## Calculated formation energy, volume per atom and maximum atomic spin moment of crystals that contain platinum

We calculated the formation energy, volume per atom and maximum atomic spin moment of 8 crystals that contain platinum with PBE+U in VASP 6.6.1 and give the results in the table. The mean atomic mass is not a calculated result. It follows directly from the formula. Not all of these crystals are necessarily possible to make. The calculations do not settle that, and some exist only on paper.

| crystal | structure | formation energy (eV/atom) | volume per atom (Å³) | mean atomic mass (u) | max. spin moment of an atom (μB) |
|---|---|---|---|---|---|
| MgMnPtO4 | Imma | -1.94 | 11.87 | 48.3 | 4.55 |
| MnFePtO4 | Imma | -1.47 | 12.26 | 52.8 | 4.55 |
| Gd2ZnPtO6 | P2_1/c | -2.60 | 12.28 | 67.1 | 6.84 |
| GdPt4P6 | C2/c | -0.83 | 17.40 | 102.1 | 6.93 |
| CsFePtF5 | Imma | -2.28 | 17.94 | 59.9 | 3.78 |
| Gd3Al2Pt4Ge2 | Cmcm | -0.88 | 20.45 | 131.9 | 6.96 |
| GdIn7Pt2 | I4/mmm | -0.47 | 23.69 | 135.1 | 6.94 |
| Gd3Ag3Pt | R-3 | -0.51 | 23.77 | 141.5 | 6.96 |

The maximum atomic spin moment is almost equal for Gd2ZnPtO6 (6.84 μB) and GdIn7Pt2 (6.94 μB), but the mean atomic mass is 67.1 u for the first and 135.1 u for the second. In most cases a crystal whose maximum atomic spin moment is larger than another's also has a mean atomic mass that is higher. Compare MgMnPtO4 and CsFePtF5: the maximum atomic spin moment is 4.55 μB for MgMnPtO4 and 3.78 μB for CsFePtF5, while the mean atomic mass is 48.3 u and 59.9 u. So here the larger maximum atomic spin moment goes with the lower mean atomic mass. The mean maximum atomic spin moment is 6.93 μB for the 5 crystals that contain gadolinium and 4.29 μB for those that do not.